**Crystals of space group Pmc2_1: calculated density and bulk modulus**

The table below gives the density and bulk modulus for 9 crystals of space group Pmc2_1. All values were obtained from PET-OMat-S+D3(BJ) calculations carried out in UPET.

```
crystal     density (g/cm³)  bulk modulus (GPa)
GaInSb2                5.58                  44
Ti2NiPtSi2             8.28                 193
W2TeS3                 8.40                  57
SbAs3Se6               5.56                  27
Sb2SeSI2               5.64                  22
W2TeSe3                9.53                  52
Hg2SeS                 7.67                  51
SrCa2MgSi2             2.69                  39
Bi2SeSCl2              6.19                  23
```

A higher density is, for most of the crystals, accompanied by a higher bulk modulus. This trend is not without exceptions. Sb2SeSI2 has a higher density than SrCa2MgSi2 (5.64 g/cm³ against 2.69 g/cm³), yet its bulk modulus is lower (22 GPa against 39 GPa). A further exception concerns W2TeSe3 and Ti2NiPtSi2: W2TeSe3 has the higher density (9.53 g/cm³ against 8.28 g/cm³), yet its bulk modulus of 52 GPa is lower than the 193 GPa found for Ti2NiPtSi2. Of all entries, the density is highest for W2TeSe3, at 9.53 g/cm³, and lowest for SrCa2MgSi2, at 2.69 g/cm³.